**Comparing point defects in crystals that contain oxygen by maximum gap near the Fermi level and maximum atomic spin moment**

The table below lists the maximum gap near the Fermi level and maximum atomic spin moment of 6 point defects in crystals that contain oxygen. All values were calculated with PBE0@PBE in GPAW. Before these calculations, the structures had been relaxed with a different method, r2SCAN.

```
crystal   crystal structure                                      defect  max. gap near the Fermi level (eV)  max. spin moment of an atom (μB)
YNbO4                  P2/c                 Y vacancy, cell of 23 atoms                                2.84                             0.316
LiNO3                  R-3c                   F-doped, cell of 30 atoms                                3.86                             0.199
Al2O3                  C2/m  Al vacancy (4-fold site), cell of 29 atoms                                4.09                             0.468
BAsO4                   I-4                 B vacancy, cell of 29 atoms                                4.13                             0.287
LuYTa2O8                 C2                                     6.25% F                                4.37                             0.573
BPO4                    I-4                 P vacancy, cell of 47 atoms                                5.12                             0.693
```

As a general tendency, the maximum gap near the Fermi level and the maximum atomic spin moment rise together: crystals whose maximum gap near the Fermi level is larger usually have a larger maximum atomic spin moment. One exception is F-doped LiNO3 compared with the Y vacancy in YNbO4: its maximum gap near the Fermi level is larger, 3.86 eV against 2.84 eV, but its maximum atomic spin moment of 0.199 μB is smaller than the 0.316 μB of the Y vacancy in YNbO4. Looking at the maximum gap near the Fermi level column, the P vacancy in BPO4 comes out on top with 5.12 eV and the Y vacancy in YNbO4 at the bottom with 2.84 eV.